# Band gaps of crystals with the zinc-blende structure

The workflow computed band gaps for 9 crystals with the zinc-blende structure. It used r2SCAN as the method and VASP as the program. The results are collected in the following table. The chemical formula alone gives the mean atomic mass. It is listed for reference, not as a calculated result.

<table>
<tr><th>crystal</th><th>band gap (eV)</th><th>mean atomic mass (u)</th></tr>
<tr><td>CsBr</td><td>4.55</td><td>106</td></tr>
<tr><td>BeTe</td><td>2.37</td><td>68</td></tr>
<tr><td>YP</td><td>1.94</td><td>60</td></tr>
<tr><td>MoSe</td><td>0.42</td><td>87</td></tr>
<tr><td>HfSi</td><td>0.32</td><td>103</td></tr>
<tr><td>TaSb</td><td>0.00</td><td>151</td></tr>
<tr><td>HgP</td><td>0.00</td><td>116</td></tr>
<tr><td>OsTe</td><td>0.00</td><td>159</td></tr>
<tr><td>NbSb</td><td>0.00</td><td>107</td></tr>
</table>

CsBr and NbSb have nearly the same mean atomic mass, 106 u and 107 u. Their band gap differs clearly, with 4.55 eV for CsBr and 0.00 eV for NbSb. Sorting by mean atomic mass gives a rough picture of the band gap. Crystals with a higher mean atomic mass mostly have a smaller band gap. The tendency does not hold for every pair. For CsBr, the mean atomic mass is higher than for YP (106 u and 60 u), but the band gap is larger (4.55 eV and 1.94 eV).